Net spin moment per atom and density of states near the Fermi level of crystals of space group P6_3/mmc

We calculated the net spin moment per atom and density of states near the Fermi level of 6 crystals of space group P6_3/mmc with HISS, using the unnamed plane-wave code, and list them in the table. All structures had been relaxed with PBEsol before the properties were calculated with a different method. Only the mean atomic mass is not a calculated result. It is obtained from the formula.

| crystal | net moment per atom (μB) | mean atomic mass (u) | DOS within 0.2 eV of the Fermi level (states/eV per atom) |
|---|---|---|---|
| Mn3Si | 2.51 | 48.2 | 0.328 |
| Co3Mo | 1.47 | 68.2 | 0.365 |
| MnNiSn | 1.39 | 77.4 | 0.223 |
| Fe3Sn | 2.11 | 71.6 | 0.266 |
| Mn3Sn | 2.80 | 70.9 | 0.390 |
| Mn3Ge | 2.65 | 59.4 | 0.354 |

Among these crystals, MnNiSn has the lowest density of states near the Fermi level, 0.223 states/eV per atom, and Mn3Sn the highest, 0.390 states/eV per atom. On the whole, the net spin moment per atom is larger where the density of states near the Fermi level is higher, although the rule is not strict. One exception is Co3Mo, which has a higher density of states near the Fermi level than Mn3Si (0.365 states/eV per atom against 0.328 states/eV per atom) but a smaller net spin moment per atom (1.47 μB against 2.51 μB). Along the series Mn3Si 0.328 states/eV per atom, Mn3Ge 0.354 states/eV per atom, Mn3Sn 0.390 states/eV per atom, in which a single element moves down its group, the density of states near the Fermi level rises at each step.